For 7 crystals of space group P3m1, the elastic constant C33 and basal-plane lattice thermal conductivity at 300 K given below were calculated at the PBEsol level using VASP 6.6.1.

| crystal | C33 (GPa) | basal-plane lattice thermal conductivity at 300 K (W/(m K)) |
|---|---|---|
| Al4AsP3 | 165.14 | 49.59 |
| Al2InP3 | 152.17 | 37.53 |
| Al3As2P | 149.08 | 52.64 |
| Zn2Cd2TeS3 | 115.70 | 2.33 |
| Al3Ga2InSb6 | 105.36 | 14.23 |
| Al2GaInSb4 | 102.76 | 13.24 |
| ZnCd2Te3 | 76.97 | 4.77 |

Basal-plane lattice thermal conductivity at 300 K and elastic constant C33 broadly go together in this set, with a higher basal-plane lattice thermal conductivity at 300 K usually matched by a higher elastic constant C33. Al2GaInSb4 and Zn2Cd2TeS3 run against this tendency. The basal-plane lattice thermal conductivity at 300 K of Al2GaInSb4 is higher (13.24 W/(m K) against 2.33 W/(m K)), yet its elastic constant C33 is lower (102.76 GPa against 115.70 GPa). Of all entries, the elastic constant C33 is highest for Al4AsP3, at 165.14 GPa, and lowest for ZnCd2Te3, at 76.97 GPa.

Calculations of this kind do not establish whether all of these crystals can be made, and some of them exist only on paper.